The table covers 8 crystals that contain tungsten. Its columns give the density and volume per atom, computed with r2SCAN+D3(BJ)+SOC in the unnamed plane-wave code. Bear in mind that the mean atomic mass is not a computed value. The formula fixes it.

```
crystal     structure  density (g/cm³)  volume per atom (Å³)  mean atomic mass (u)
Ta3WC4          Pm-3m             14.9                10.801                 96.84
WSeS             C2/m              8.4                19.317                 98.29
Nb5W3Se8S8         P1              6.5                20.334                 79.35
W2Mo3          I4/mmm             14.0                15.555                131.11
WS2               R3m              7.6                17.951                 82.65
Al2WMo5         P-4m2              9.9                14.971                 89.69
WMoS4           P-3m1              6.3                17.925                 68.01
W2C              Pnnm             17.1                12.306                126.56
```

The density ranges from 6.3 g/cm³ for WMoS4 to 17.1 g/cm³ for W2C. Here density and mean atomic mass mostly rise together. A higher density usually comes with a higher mean atomic mass. Ta3WC4 and WSeS break the pattern. With 14.9 g/cm³ against 8.4 g/cm³, Ta3WC4 has the higher density. Its mean atomic mass of 96.84 u is lower than the 98.29 u of WSeS. WSeS has the heavier atoms, yet it is the less dense of the two. The reason is space. Its volume per atom is 19.317 Å³, against 10.801 Å³ for Ta3WC4. Density is mean atomic mass over volume per atom, so this settles it. Take the averages. The 4 crystals that contain sulfur come to 7.2 g/cm³ in density, and the rest to 14.0 g/cm³.